Calculations with PBE in VASP gave maximum gap near the Fermi level and distance to the site's neighbours for 15 point defects in crystals that contain nitrogen. The table collects the results.

```json
[
  {"crystal": "Mg4TiN4", "crystal structure": "P-43m", "defect": "6.25% C", "max. gap near the Fermi level (eV)": 1.607, "mean distance to neighbours (Å)": 2.223},
  {"crystal": "ZnSiN2", "crystal structure": "P3m1", "defect": "Al-doped, +1.2% biaxial strain in the (0001) plane, cell of 36 atoms", "max. gap near the Fermi level (eV)": 0.729, "mean distance to neighbours (Å)": 1.806},
  {"crystal": "AlGaInN3", "crystal structure": "Cm", "defect": "Cd-doped, cell of 36 atoms", "max. gap near the Fermi level (eV)": 0.997, "mean distance to neighbours (Å)": 2.242},
  {"crystal": "Si3N4", "crystal structure": "P31c", "defect": "V-doped, cell of 28 atoms", "max. gap near the Fermi level (eV)": 1.488, "mean distance to neighbours (Å)": 1.873},
  {"crystal": "ScAlN2", "crystal structure": "P3m1", "defect": "Ca-doped, cell of 36 atoms", "max. gap near the Fermi level (eV)": 2.675, "mean distance to neighbours (Å)": 2.244},
  {"crystal": "AlBN2", "crystal structure": "Cm", "defect": "25% Cd", "max. gap near the Fermi level (eV)": 2.155, "mean distance to neighbours (Å)": 2.186},
  {"crystal": "GaAlN2", "crystal structure": "C222", "defect": "Ge-doped, −0.5% biaxial strain in the (110) plane, cell of 32 atoms", "max. gap near the Fermi level (eV)": 2.410, "mean distance to neighbours (Å)": 1.915},
  {"crystal": "Sc2GaInN4", "crystal structure": "Pmm2", "defect": "O-doped, cell of 32 atoms", "max. gap near the Fermi level (eV)": 1.575, "mean distance to neighbours (Å)": 2.429},
  {"crystal": "Al2GaIn2N5", "crystal structure": "R3m", "defect": "C-doped, cell of 30 atoms", "max. gap near the Fermi level (eV)": 0.823, "mean distance to neighbours (Å)": 2.050},
  {"crystal": "B2PN", "crystal structure": "P-4m2", "defect": "25% S", "max. gap near the Fermi level (eV)": 0.497, "mean distance to neighbours (Å)": 1.932},
  {"crystal": "Al5GaN6", "crystal structure": "P31m", "defect": "C-doped, cell of 36 atoms", "max. gap near the Fermi level (eV)": 2.873, "mean distance to neighbours (Å)": 1.970},
  {"crystal": "AlGaIn2N4", "crystal structure": "P3m1", "defect": "Zn-doped, cell of 32 atoms", "max. gap near the Fermi level (eV)": 0.485, "mean distance to neighbours (Å)": 2.104},
  {"crystal": "Al2B3N5", "crystal structure": "Cm", "defect": "6.67% C", "max. gap near the Fermi level (eV)": 2.204, "mean distance to neighbours (Å)": 1.553},
  {"crystal": "Y2Sc2AlN5", "crystal structure": "Cm", "defect": "16.7% Pb", "max. gap near the Fermi level (eV)": 0.330, "mean distance to neighbours (Å)": 2.495},
  {"crystal": "Sc3AlN4", "crystal structure": "R-3m", "defect": "8.33% Cd", "max. gap near the Fermi level (eV)": 0.690, "mean distance to neighbours (Å)": 2.355}
]
```

The maximum gap near the Fermi level does not follow the distance to the site's neighbours in any clear way here. Compare Ge-doped GaAlN2 and B2PN with 25% S. Their distance to the site's neighbours is almost equal: 1.915 Å and 1.932 Å. Their maximum gap near the Fermi level is not: 2.410 eV and 0.497 eV. Crystals that contain scandium number 4. Their distance to the site's neighbours averages 2.381 Å. The rest average 1.987 Å.